Values of Poisson's ratio, transverse speed of sound and volume per atom for 12 crystals of space group I-4m2. They were calculated in GPAW with r2SCAN. The mean atomic mass is not a calculated result. It follows from the formula.

```
crystal     mean atomic mass (u)  Poisson's ratio  transverse speed of sound (km/s)  volume per atom (Å³)
Al2AgAsSe2                  65.8            0.341                              2.24                 24.16
In2AgAsSe2                  95.1            0.354                              1.76                 28.19
ZnCd2Se3                    87.9            0.347                              1.86                 26.61
AlIn2P3                     58.3            0.280                              3.11                 23.82
Zn2HgTe2Se                 110.9            0.315                              1.81                 28.53
Ga2AgAsSe2                  80.0            0.331                              2.09                 24.31
Al2CuAsSe2                  58.4            0.298                              2.79                 22.12
Zn3Te2Se                    88.4            0.286                              2.21                 26.35
Ga2InSb2P                   88.1            0.264                              2.48                 27.64
Ga2InSb2As                  95.5            0.260                              2.38                 28.61
Hg3Se2S                    132.0            0.382                              1.32                 28.61
Ga2AgAsS2                   64.4            0.327                              2.39                 22.20
```

Poisson's ratio ranges from 0.260 for Ga2InSb2As to 0.382 for Hg3Se2S. A higher transverse speed of sound mostly goes with a lower Poisson's ratio in this table. Compare Al2AgAsSe2 with Zn2HgTe2Se. Al2AgAsSe2 has the higher transverse speed of sound (2.24 km/s against 1.81 km/s), but its Poisson's ratio is higher (0.341 against 0.315). Al2CuAsSe2 and Ga2InSb2As also break the trend. Al2CuAsSe2 has the higher transverse speed of sound (2.79 km/s against 2.38 km/s), but its Poisson's ratio of 0.298 is higher than the 0.260 of Ga2InSb2As.